The table below covers 14 crystals that contain sulfur. The density, minimum direct gap and mean nearest-neighbour distance in it were calculated with rSCAN, using VASP. The mean atomic mass isn't something we calculated. It follows directly from the formula. Calculations of this kind do not show whether all of these crystals can be made, and some of them exist only on paper.

| crystal | structure | density (g/cm³) | mean atomic mass (u) | minimum direct gap (eV) | mean nearest-neighbour distance (Å) |
|---|---|---|---|---|---|
| MgZn3Se2S2 | P3m1 | 4.20 | 55.3 | 2.105 | 2.401 |
| MgS2 | P6_3/mmc | 2.41 | 29.5 | 1.409 | 2.249 |
| HgPbS2 | R-3m | 8.27 | 118.0 | 1.119 | 2.837 |
| CdHgSeS | P3m1 | 6.40 | 106.0 | 0.219 | 2.593 |
| CaGeS2 | R-3m | 3.38 | 44.2 | 1.886 | 2.775 |
| Na2S | antifluorite | 1.89 | 26.0 | 3.081 | 2.811 |
| MgS | P6_3mc | 2.08 | 28.2 | 4.125 | 2.443 |
| Pb2SeS | C2/m | 7.85 | 131.4 | 0.644 | 3.006 |
| PtS | P4_2/mmc | 10.11 | 113.6 | 0.712 | 2.321 |
| CaSnS2 | R-3m | 3.84 | 55.7 | 1.526 | 2.870 |
| CaPbS2 | R-3m | 5.20 | 77.8 | 2.128 | 2.889 |
| Mg3SeS2 | P3m1 | 2.53 | 36.0 | 3.381 | 2.462 |
| Ag6SbPS6 | R3 | 5.36 | 70.9 | 1.866 | 2.355 |
| La2SO2 | P-3m1 | 5.76 | 68.4 | 3.568 | 2.539 |

The density spans from 1.89 g/cm³ for Na2S up to 10.11 g/cm³ for PtS. There's a tendency here. Where the mean atomic mass is higher, the density is usually higher as well. Against the trend, Pb2SeS has a higher mean atomic mass than PtS, 131.4 u against 113.6 u, and a density that is lower, 7.85 g/cm³ against 10.11 g/cm³. So Pb2SeS has heavier atoms than PtS and is still less dense. Density is the mean atomic mass divided by the volume per atom, and the volume per atom of Pb2SeS, 27.78 Å³, is well above the 18.66 Å³ of PtS. That explains it. The 4 crystals that contain magnesium have a mean density of 2.81 g/cm³, and the rest have one of 5.81 g/cm³. Look at CaGeS2 3.38 g/cm³, CaSnS2 3.84 g/cm³, CaPbS2 5.20 g/cm³. Going down the group, the density rises every time.